For 10 crystals of space group Cm, the table lists mean nearest-neighbour distance, density and formation energy as calculated at the SCAN level in VASP.

```json
[
  {"crystal": "Si2Ge3Sn3", "mean nearest-neighbour distance (Å)": 2.505, "density (g/cm³)": 4.95, "formation energy (eV/atom)": 0.17},
  {"crystal": "ScIn3O6", "mean nearest-neighbour distance (Å)": 2.072, "density (g/cm³)": 6.26, "formation energy (eV/atom)": -2.29},
  {"crystal": "ScAl2InO6", "mean nearest-neighbour distance (Å)": 1.893, "density (g/cm³)": 4.66, "formation energy (eV/atom)": -3.01},
  {"crystal": "ScAlIn2O6", "mean nearest-neighbour distance (Å)": 1.978, "density (g/cm³)": 5.59, "formation energy (eV/atom)": -2.61},
  {"crystal": "YAl3In4N8", "mean nearest-neighbour distance (Å)": 1.994, "density (g/cm³)": 5.62, "formation energy (eV/atom)": -0.81},
  {"crystal": "AlInSe3", "mean nearest-neighbour distance (Å)": 2.513, "density (g/cm³)": 5.15, "formation energy (eV/atom)": -0.73},
  {"crystal": "Si3Ge2Sn3", "mean nearest-neighbour distance (Å)": 2.514, "density (g/cm³)": 4.68, "formation energy (eV/atom)": 0.21},
  {"crystal": "WMoSi2Ge2", "mean nearest-neighbour distance (Å)": 2.605, "density (g/cm³)": 9.46, "formation energy (eV/atom)": -0.20},
  {"crystal": "Ge5Sn3", "mean nearest-neighbour distance (Å)": 2.561, "density (g/cm³)": 5.46, "formation energy (eV/atom)": 0.12},
  {"crystal": "Si6GeSn5", "mean nearest-neighbour distance (Å)": 2.463, "density (g/cm³)": 4.15, "formation energy (eV/atom)": 0.25}
]
```

As a rule, a larger mean nearest-neighbour distance goes with a higher formation energy in this table, with some exceptions. The tendency does not hold for WMoSi2Ge2 and Si6GeSn5. Although WMoSi2Ge2 has the larger mean nearest-neighbour distance, 2.605 Å compared with 2.463 Å, its formation energy of -0.20 eV/atom is lower than the 0.25 eV/atom of Si6GeSn5.